**Crystals that contain nickel: degree of spin polarisation near the Fermi level, maximum atomic spin moment, elastic constant C44 and Young's modulus**

For 9 crystals that contain nickel, the degree of spin polarisation near the Fermi level, maximum atomic spin moment, elastic constant C44 and Young's modulus were calculated with PBE using VASP, and the results are given below.

| crystal | structure | degree of spin polarisation (%) | max. spin moment of an atom (μB) | C44 (GPa) | Young's modulus (GPa) |
|---|---|---|---|---|---|
| NiPt2 | fluorite | 41.5 | 0.9 | 39.09 | 46.83 |
| MnAlNiPd | P4mm | 28.1 | 3.7 | 94.20 | 105.07 |
| CoNiPd | I4mm | 69.1 | 1.9 | 111.34 | 215.62 |
| Fe4Co3Ni | Im-3m | 71.7 | 2.7 | 121.82 | 164.10 |
| NiAu2Pd | P4/mmm | 58.6 | 0.4 | 76.06 | 74.95 |
| MnTlNi2 | Heusler | 33.4 | 3.7 | 60.99 | 70.35 |
| Ni3Au | Cu3Au type | 77.6 | 0.5 | 93.69 | 179.79 |
| NbNi3 | Cu3Au type | 36.5 | 0.2 | 29.24 | 93.17 |
| TiAl2Ni | Heusler | 12.2 | 0.7 | 34.69 | 40.46 |

The highest Young's modulus in the table belongs to CoNiPd, at 215.62 GPa, and the lowest to TiAl2Ni, at 40.46 GPa. The elastic constant C44 and the Young's modulus tend to rise together: a higher elastic constant C44 usually goes with a higher Young's modulus.

Compare NiPt2 and NbNi3: the elastic constant C44 is 39.09 GPa for NiPt2 and 29.24 GPa for NbNi3, while the Young's modulus is 46.83 GPa and 93.17 GPa. So the crystal with the higher elastic constant C44 here has the lower Young's modulus. MnAlNiPd and Ni3Au have nearly the same elastic constant C44, 94.20 GPa and 93.69 GPa, but clearly different Young's moduli, 105.07 GPa and 179.79 GPa.